Work function and density of states near the Fermi level of films that contain niobium

I ran rev-vdW-DF2 calculations in CP2K for 10 films that contain niobium, and the table gives the resulting work function and density of states near the Fermi level. All structures had been relaxed with PBEsol first, and the calculations here were done on those.

```
crystal,crystal structure,film,work function (eV),DOS within 0.2 eV of the Fermi level (states/eV per atom)
Hf4NbC5(110),I4/mmm,6.9 Å,4.113,0.15
Ta2NbC3(10-10),P-3m1,8.2 Å,4.595,0.38
Ti5NbN6(100),C2/m,19.1 Å,3.401,0.43
TaNbN2(100),Imm2,7.3 Å,4.480,0.51
NbWSi2Ge2(010),Cm,6.6 Å,4.670,0.55
NbTe2(010),C2/m,7.2 Å,5.042,0.58
TiNbSi2Ge2(110),F222,8.5 Å,4.354,0.59
TaNbN(11-20),P3m1,4.6 Å,3.800,0.77
TiNb3Al2Ru6(10-10),P-3m1,3.8 Å,4.430,0.88
TiNbSi4(100),Amm2,3.5 Å,4.889,0.97
```

Of all the crystals in the table, TiNbSi4(100) came out with the highest density of states near the Fermi level, 0.97 states/eV per atom, while Hf4NbC5(110) came out with the lowest density of states near the Fermi level, 0.15 states/eV per atom. Plotting the density of states near the Fermi level against the work function for these crystals gave no clear pattern. The 4 crystals that contain titanium had a mean density of states near the Fermi level of 0.72 states/eV per atom, against 0.49 states/eV per atom for the rest.